## Calculated minimum direct gaps for a set of crystals that contain gallium

This table gives calculated values of the minimum direct gaps for 11 crystals that contain gallium. The calculations used GLLB-SC and were carried out in GPAW. Structural relaxation preceded these calculations and was performed with PBE. The column for mean atomic mass is derived from the composition of each crystal rather than from the calculations.

| crystal | structure | mean atomic mass (u) | minimum direct gap (eV) |
|---|---|---|---|
| Al3GaO6 | R3 | 24.7 | 7.32 |
| Ga2PbO4 | Cc | 58.7 | 5.75 |
| AlGa3O6 | R3 | 33.2 | 5.39 |
| GaInO3 | C2/m | 46.5 | 3.70 |
| ScGa2InN4 | Pm | 44.4 | 2.61 |
| GaN | R-3m | 41.9 | 1.77 |
| GaInCd2O5 | P6_3/mmc | 54.4 | 1.73 |
| AlGa2As2P | P3m1 | 57.9 | 1.50 |
| AlGa2In3N6 | Cm | 49.6 | 1.39 |
| Al3GaIn2As6 | Cm | 69.2 | 1.19 |
| GaAlSb2 | P-4m2 | 85.1 | 0.79 |

The mean atomic mass and the minimum direct gap vary largely in opposite directions: a higher mean atomic mass usually coincides with a smaller minimum direct gap. A counterexample is provided by Ga2PbO4 and GaN. With a mean atomic mass of 58.7 u, Ga2PbO4 exceeds the 41.9 u of GaN in this respect, yet its minimum direct gap is larger: 5.75 eV, as opposed to 1.77 eV for GaN. Among the crystals in the table, Al3GaO6 has the largest minimum direct gap, at 7.32 eV, and GaAlSb2 has the smallest minimum direct gap, at 0.79 eV. Taken as a group, the 5 crystals that contain oxygen reach a mean minimum direct gap of 4.78 eV. The mean for the rest of the table is 1.54 eV. Whether each of these crystals can be made is not settled by calculations of this type, and some have so far been described only on paper.